We calculated the work function and density of states near the Fermi level of 21 films that contain calcium with PBE, using VASP. The results are given in the table.

\begin{tabular}{lrrrr}
\hline
crystal & crystal structure & film & work function (eV) & DOS within 0.2 eV of the Fermi level (states/eV per atom) \\
\hline
Ba2Ca3Al5Si5(11-20) & – & 10 Å, Ba at the surface & 3.072 & 0.4 \\
Ca4CdAgSi2(010) & – & 8 Å, Cd at the surface & 2.919 & 0.6 \\
Ba2Ca3Si10(11-20) & – & 10 Å, Ba at the surface & 2.988 & 0.2 \\
CaMnSi(100) & P4/nmm & 9.8 Å & 3.369 & 0.8 \\
CaAg(001) & Cmcm & 9.4 Å & 3.150 & 0.6 \\
Ba4Ca6N5(11-20) & – & 9 Å, Ba at the surface & 2.024 & 0.4 \\
Ca3Al2GaSb(100) & Imm2 & 10.8 Å & 3.495 & 0.4 \\
CaN2(100) & – & 9 Å, Ca at the surface & 2.593 & 0.6 \\
Ca3La2Si10(11-20) & – & 10 Å, La at the surface & 3.723 & 0.3 \\
Sr2Ca3Al5Si5(11-20) & – & 10 Å, Sr at the surface & 3.649 & 0.4 \\
Ca6Mg4N5(11-20) & – & 9 Å, Mg at the surface & 3.244 & 0.4 \\
Ca4AgAuSi2(010) & – & 8 Å, Au at the surface & 2.894 & 0.5 \\
CaSi2(11-20) & CdI2 type & 9.7 Å & 3.947 & 0.3 \\
Ca3Mg2N10(100) & – & 9 Å, Mg at the surface & 2.917 & 0.6 \\
Sr2Ca3Si10(11-20) & – & 10 Å, Sr at the surface & 3.447 & 0.2 \\
CaGa2C2(110) & P2/m & 10.2 Å & 3.342 & 0.2 \\
CaCo2As2(100) & I4/mmm & 6.0 Å & 4.106 & 0.8 \\
CaAg4Bi2(10-10) & R-3m & 7.0 Å & 3.902 & 0.3 \\
CaYAl4Si4(11-20) & – & 8 Å, Y at the surface & 3.916 & 0.5 \\
CaGa2(10-10) & P6\_3/mmc & 3.9 Å & 3.357 & 0.7 \\
Ca2Sc4Al3(11-20) & – & 7 Å, Ca at the surface & 3.197 & 1.1 \\
\hline
\end{tabular}

The work function is largest for CaCo2As2(100) and smallest for Ba4Ca6N5(11-20). In this set, the work function does not follow the density of states near the Fermi level in any clear way. For the 4 crystals that contain nitrogen, the mean work function is 2.695 eV, against 3.440 eV for the rest.